Crystals that contain iron compared by mean nearest-neighbour distance, maximum atomic spin moment, degree of spin polarisation near the Fermi level and density of states near the Fermi level

The mean nearest-neighbour distance, maximum atomic spin moment, degree of spin polarisation near the Fermi level and density of states near the Fermi level of 10 crystals that contain iron were calculated with VASP 6.6.1 at the RPBE level and are collected in the table.

\begin{tabular}{lrrrrr}
\hline
crystal & structure & mean nearest-neighbour distance (Å) & max. spin moment of an atom (μB) & degree of spin polarisation (\%) & DOS within 0.2 eV of the Fermi level (states/eV per atom) \\
\hline
SrFeCO2 & P4/mmm & 2.1088 & 2.268 & 1.6 & 0.3 \\
FeNi4Ru3 & R-3m & 2.6018 & 2.707 & 19.6 & 1.4 \\
FeRuBi2O6 & R3 & 2.0943 & 3.735 & 30.9 & 0.8 \\
FeMoB2 & Pmc2\_1 & 2.0121 & 1.648 & 36.8 & 0.6 \\
FeSi & P6\_3/mmc & 2.2893 & 1.752 & 53.8 & 1.0 \\
MnFeB2 & Pmc2\_1 & 1.9859 & 1.932 & 55.5 & 0.5 \\
FeSi & rock salt & 2.3784 & 1.600 & 58.3 & 1.5 \\
Fe2Co3Ni3 & P-4m2 & 2.5100 & 2.811 & 60.3 & 0.8 \\
FeNi2Pt & P3m1 & 2.5569 & 2.834 & 69.3 & 1.2 \\
Ti2FeRuO6 & R3 & 1.9665 & 3.554 & 98.6 & 0.4 \\
\hline
\end{tabular}

Crystals with a larger mean nearest-neighbour distance tend to have a higher density of states near the Fermi level as well. The tendency does not hold for SrFeCO2 against FeMoB2: the mean nearest-neighbour distance is larger for SrFeCO2 (2.1088 Å against 2.0121 Å), whereas its density of states near the Fermi level is lower (0.3 states/eV per atom against 0.6 states/eV per atom).